For 9 crystals of space group Fm-3m that contain oxygen, the effective electron mass and Young's modulus given below were calculated with r2SCAN using VASP 6.6.1.

```
crystal    electron mass (mₑ)  Young's modulus (GPa)
Sr2LuFeO6                0.87                  215.3
Ca2NbAlO6                0.86                  284.7
SrCaTi2O6                0.59                  296.1
Ba2BiPO6                 0.42                  194.7
Rb2TaNbO6                0.42                  325.9
Rb2NbSbO6                0.34                  314.3
Cs2NbSbO6                0.32                  292.1
Rb2NbBiO6                0.24                  258.8
BaCaSn2O6                0.22                  250.3
```

Across the table, Young's modulus does not follow effective electron mass in any evident way. Whether each of these crystals can be made is not shown by such calculations. Some of them exist only on paper.